### Data: density and volume per atom of crystals that contain tin

The table lists density and volume per atom for 16 crystals that contain tin, calculated with LDA in SIESTA. The column of mean atomic mass follows directly from each formula.

| crystal | structure | density (g/cm³) | mean atomic mass (u) | volume per atom (Å³) |
|---|---|---|---|---|
| HfNbSn2S8 | Cm | 5.063 | 63.8 | 20.916 |
| SnPbO2 | Pma2 | 8.510 | 89.5 | 17.460 |
| MgSnO3 | R-3 | 5.678 | 38.2 | 11.172 |
| CoAu2Sn | P4mm | 14.620 | 142.9 | 16.230 |
| Pd2GeSn | Pmn2_1 | 9.774 | 101.0 | 17.167 |
| InCu2Pd2SnBi2 | P3m1 | 10.345 | 123.9 | 19.892 |
| Si2Ge3Sn | I-4m2 | 4.675 | 65.5 | 23.252 |
| CoCuAu4Sn2 | I4mm | 14.287 | 143.5 | 16.676 |
| W2Sn2Se7S | Pm | 6.766 | 99.2 | 24.338 |
| HfSnO4 | Pmn2_1 | 8.239 | 60.2 | 12.133 |
| Ge2Sn2Te3Se | Pm | 6.395 | 105.6 | 27.409 |
| Li2InSn | Heusler | 5.598 | 61.9 | 18.348 |
| In5Au3Sn3Sb | Amm2 | 9.080 | 136.9 | 25.036 |
| Ge6SnPb | P3m1 | 6.080 | 95.2 | 26.005 |
| Si3Sn | Fmm2 | 3.459 | 50.7 | 24.360 |
| HfSnSe4 | P-3m1 | 6.984 | 102.2 | 24.296 |

In most cases, the higher the density, the higher the mean atomic mass. Compare SnPbO2 and Ge2Sn2Te3Se: density 8.510 g/cm³ against 6.395 g/cm³, mean atomic mass 89.5 u against 105.6 u. Here the higher density comes with a mean atomic mass that is lower. Although the atoms of Ge2Sn2Te3Se are heavier on average, it is the less dense of the two. The reason is its larger volume per atom: 27.409 Å³, compared with 17.460 Å³ for SnPbO2. The mean density is 12.662 g/cm³ among the 3 crystals that contain gold and 6.736 g/cm³ among the others. Of the crystals listed, CoAu2Sn has the highest density and Si3Sn the lowest.